We calculated the maximum zone-centre phonon frequency without LO shift and bulk modulus of 11 crystals that contain aluminium with PET-OMat-S, using UPET 0.3.1, and collected the results in the table below.

\begin{tabular}{lrr}
\hline
crystal & max. phonon at Γ, no LO shift (cm⁻¹) & bulk modulus (GPa) \\
\hline
Al5In3Bi2Sb4P2 (Cm) & 333.89 & 45 \\
AlIn7AsN7 (Pm) & 602.23 & 107 \\
Al6CoNi3 (P3m1) & 376.39 & 134 \\
AlGa4P5 (R3m) & 442.04 & 76 \\
TiNbAl2Rh4 (Pmm2) & 354.44 & 175 \\
Al8SbP7 (Cm) & 446.66 & 75 \\
LaAlGaAu3 (P2/m) & 290.81 & 97 \\
Al3GaAu2 (Pmmm) & 282.32 & 81 \\
NbAl2Ru3 (P-3m1) & 307.29 & 215 \\
AlRu2O4 (spinel) & 645.44 & 208 \\
NbAl10Mo (P312) & 372.81 & 110 \\
\hline
\end{tabular}

In this set, the bulk modulus and the maximum zone-centre phonon frequency without LO shift seem to vary independently of each other.